# Computed density of states near the Fermi level and maximum atomic spin moment of selected crystals that contain cobalt

The density of states near the Fermi level and maximum atomic spin moment in this table were calculated for 9 crystals that contain cobalt with PBEsol. The calculations were run in VASP.

| crystal | structure | DOS within 0.2 eV of the Fermi level (states/eV per atom) | max. spin moment of an atom (μB) |
|---|---|---|---|
| Fe2CoNi | I-4m2 | 0.886 | 2.5 |
| Co4PdPt2Ru | P2/m | 1.300 | 1.9 |
| CoNi2Pd2 | I4mm | 1.354 | 1.8 |
| Co4Ni5Pd | P4/m | 1.404 | 1.7 |
| Co3Ag | Pmmn | 1.112 | 1.7 |
| CoCu3 | Pmm2 | 0.838 | 1.4 |
| CdCoTe2 | R3m | 0.783 | 1.4 |
| Co5Si3Ge2 | C2/m | 0.572 | 0.5 |
| Al5Co4Ni | P4/m | 0.607 | 0.0 |

At 2.5 μB, the maximum atomic spin moment of Fe2CoNi is the largest listed here. The smallest value, 0.0 μB, is that of Al5Co4Ni. Where the density of states near the Fermi level is higher, the maximum atomic spin moment is mostly larger as well. Co4Ni5Pd goes against this trend. Its density of states near the Fermi level is higher than that of Fe2CoNi, 1.404 states/eV per atom against 0.886 states/eV per atom. Yet its maximum atomic spin moment is smaller, 1.7 μB against 2.5 μB.